Formation energy, effective electron mass and volume per atom of crystals that contain silicon

We report the formation energy, effective electron mass and volume per atom of 9 crystals that contain silicon. The values were obtained from PBEsol calculations in GPAW. The mean atomic mass follows from the formula alone and does not come from the calculations.

| crystal | structure | formation energy (eV/atom) | mean atomic mass (u) | electron mass (mₑ) | volume per atom (Å³) |
|---|---|---|---|---|---|
| In2SiGeO7 | Cm | -1.97 | 40.2 | 0.296 | 12.4 |
| ZnSiAs2 | I-42d | -0.17 | 60.8 | 0.341 | 21.4 |
| Mg3ZnSiGeO8 | P3m1 | -2.34 | 26.2 | 0.357 | 10.8 |
| Si3SnSe4S4 | P1 | -0.47 | 53.9 | 0.384 | 25.1 |
| HfSi2GeO8 | C2/m | -2.56 | 36.3 | 0.386 | 9.4 |
| Si2SnO6 | C222 | -2.27 | 30.1 | 0.610 | 16.3 |
| Si3GeO8 | P3 | -2.46 | 23.7 | 0.637 | 16.3 |
| Zr2HfSiO8 | Amm2 | -3.14 | 43.1 | 0.775 | 10.6 |
| Zr2SiGeO8 | I-4 | -2.90 | 34.3 | 1.623 | 10.1 |

Of all crystals listed, Si3SnSe4S4 has the largest volume per atom (25.1 Å³), while HfSi2GeO8 has the smallest volume per atom (9.4 Å³). In most cases, the crystals with the larger volume per atom also have the higher formation energy. Zr2HfSiO8 and HfSi2GeO8 run against this tendency. Zr2HfSiO8 has the larger volume per atom of the two (10.6 Å³ against 9.4 Å³), yet its formation energy is lower (-3.14 eV/atom against -2.56 eV/atom). Averaged over the 5 crystals that contain germanium, the volume per atom is 11.8 Å³, against 18.4 Å³ for the rest.